# Table of density, formation energy and volume per atom for crystals that contain antimony

For 11 crystals that contain antimony, the density, formation energy and volume per atom were computed with PET-OMat-S using UPET 0.3.1, and the results are collected in the following table.

| crystal | structure | density (g/cm³) | formation energy (eV/atom) | volume per atom (Å³) |
|---|---|---|---|---|
| Zn2Sb | P4/nmm | 7.077 | 0.1179 | 19.8 |
| Ge2Sb2Te5 | Cm | 5.859 | -0.0813 | 32.3 |
| AgSbSe2 | P4/mmm | 6.679 | -0.1098 | 24.1 |
| GaIn3SbP3 | Pmm2 | 4.821 | -0.1860 | 27.1 |
| Ga6Sb3As2P | P3m1 | 5.065 | -0.2041 | 26.3 |
| CaRu4Sb12 | Im-3 | 7.632 | -0.2550 | 24.4 |
| Ga5SbAs4 | Imm2 | 5.117 | -0.2800 | 25.0 |
| EuRu4Sb12 | Im-3 | 8.088 | -0.2832 | 24.4 |
| Al4SbAs3 | Pmm2 | 3.759 | -0.3792 | 25.1 |
| Ba2Mg4PbSb3 | P-4m2 | 5.056 | -0.5515 | 31.0 |
| ScHfSb | P4/nmm | 8.255 | -0.6495 | 23.1 |

The volumes per atom range from 19.8 Å³ for Zn2Sb to 32.3 Å³ for Ge2Sb2Te5. In general, the volume per atom is smaller where the density is higher.

Compare Ge2Sb2Te5 and Al4SbAs3: the density is higher for Ge2Sb2Te5 (5.859 g/cm³ against 3.759 g/cm³), whereas the volume per atom of Ge2Sb2Te5 is larger (32.3 Å³ against 25.1 Å³). This does not follow the tendency. Although Ge2Sb2Te5 has the larger volume per atom, it is the denser of the two, because its atoms are heavier on average: 114.1 u against 56.8 u for Al4SbAs3.